## Table of band gaps for crystals of two elements

The unnamed code was used with HSE06+SOC to calculate band gaps. The calculations cover 13 crystals of two elements. The table below gives the results. Unlike the other values, the mean atomic mass requires no calculation. The formula determines it.

| crystal | band gap (eV) | mean atomic mass (u) |
|---|---|---|
| CoSb3 (skutterudite) | 0.6 | 106 |
| Sb2Te3 (tetradymite) | 0.2 | 125 |
| Ta3N5 (Cmcm) | 2.2 | 77 |
| LaN (rock salt) | 0.7 | 76 |
| PbF2 (fluorite) | 5.3 | 82 |
| Li2Te (antifluorite) | 2.9 | 47 |
| TlI (CsCl type) | 1.3 | 166 |
| InN (wurtzite) | 0.7 | 64 |
| InSe (P6_3/mmc) | 1.2 | 97 |
| Ga2O3 (corundum) | 4.7 | 37 |
| Na2Te (antifluorite) | 2.6 | 58 |
| YSb (rock salt) | 0.0 | 105 |
| SrF2 (fluorite) | 9.0 | 42 |

Crystals with a larger band gap mostly have a lower mean atomic mass. Compare PbF2 with InN. The band gap is 5.3 eV for PbF2 and 0.7 eV for InN, so it is larger for PbF2. The mean atomic mass is 82 u for PbF2 and 64 u for InN, which is higher for PbF2. Another exception is TlI compared with YSb. TlI has the larger band gap, at 1.3 eV against 0.0 eV. Its mean atomic mass is nonetheless higher, at 166 u against 105 u. Averaged over the 3 crystals that contain antimony, the band gap is 0.3 eV. Averaged over the others, it is 3.1 eV. For SrF2, the band gap is 9.0 eV. No other crystal in the table reaches this value. At the other end, YSb has the smallest band gap, 0.0 eV.